**Point defects in crystals that contain zinc: change in volume per atom and distance to the site's neighbours**

We calculated the change in volume per atom and distance to the site's neighbours for 10 point defects in crystals that contain zinc with PBE in Quantum ESPRESSO 7.5, and the results are listed below.

| crystal | crystal structure | defect | change in volume (%) | mean distance to neighbours (Å) |
|---|---|---|---|---|
| ZnSnO2 | Pm | 25% N | −5.0 | 2.085 |
| Zn2CdS3 | I-4m2 | Au-doped, cell of 30 atoms | −1.1 | 2.489 |
| TiZnNiCu | P4mm | 25% Fe | −0.8 | 2.739 |
| Zn2CdO3 | P3m1 | 16.7% N | −0.6 | 2.013 |
| Zn4TeS3 | P-43m | Sb-doped, cell of 32 atoms | 0.0 | 2.549 |
| MnZn5O6 | P3m1 | 6.67% Ga | 0.7 | 1.912 |
| TiZnGa2 | P4/mmm | Mg-doped, cell of 32 atoms | 0.9 | 2.823 |
| Zn3CdS4 | P-43m | Ga-doped, cell of 32 atoms | 1.6 | 2.429 |
| ZnO | zinc blende | In-doped, cell of 32 atoms | 2.6 | 2.102 |
| MgZnO2 | P3m1 | Cl-doped, cell of 48 atoms | 3.5 | 2.454 |

Of all the crystals in the table, Cl-doped MgZnO2 has the largest change in volume per atom, 3.5 %, and ZnSnO2 with 25% N has the smallest, −5.0 %. In this table, the distance to the site's neighbours and the change in volume per atom are not related in any clear way. For ZnSnO2 with 25% N, the distance to the site's neighbours is 2.085 Å and the change in volume per atom is −5.0 %. For In-doped ZnO, the distance to the site's neighbours is close at 2.102 Å, but the change in volume per atom is clearly different at 2.6 %.